## Calculated change in volume per atom and distance to the site's neighbours for lead-doped crystals

The table below lists the change in volume per atom and distance to the site's neighbours of 11 lead-doped crystals, all calculated with CHGNet 0.3.0+D3(BJ) in the chgnet package.

| crystal | crystal structure | defect | change in volume (%) | mean distance to neighbours (Å) |
|---|---|---|---|---|
| Ga4Te3S | P3m1 | Pb-doped, −2% biaxial strain in the (0001) plane, cell of 32 atoms | 1.47 | 2.94 |
| LaBi2IO4 | P4/mmm | Pb-doped, cell of 32 atoms | 0.90 | 2.41 |
| Al5BN6 | R3 | Pb-doped, cell of 48 atoms | 2.53 | 2.21 |
| ZnSb2O4 | P4_2/mbc | Pb-doped, cell of 28 atoms | -1.59 | 2.27 |
| Ga3InSe3S | P3m1 | Pb-doped, cell of 32 atoms | 1.30 | 2.81 |
| ZnGa2S4 | I-4 | Pb-doped, cell of 35 atoms | 2.08 | 2.68 |
| AlIn2Cu3O6 | C2/m | Pb-doped, cell of 36 atoms | 1.91 | 2.43 |
| Al3GaO6 | R3 | Pb-doped, cell of 40 atoms | 3.03 | 2.25 |
| AlInAsP | P3m1 | Pb-doped, cell of 36 atoms | 2.26 | 2.73 |
| TiCoSb | half-Heusler | Pb-doped, cell of 24 atoms | 1.21 | 2.62 |
| Al2GaInSb2As2 | Pm | Pb-doped, +1.2% biaxial strain in the (001) plane, cell of 32 atoms | 0.93 | 2.88 |

Sorting the crystals by change in volume per atom does not bring any order into the distance to the site's neighbours.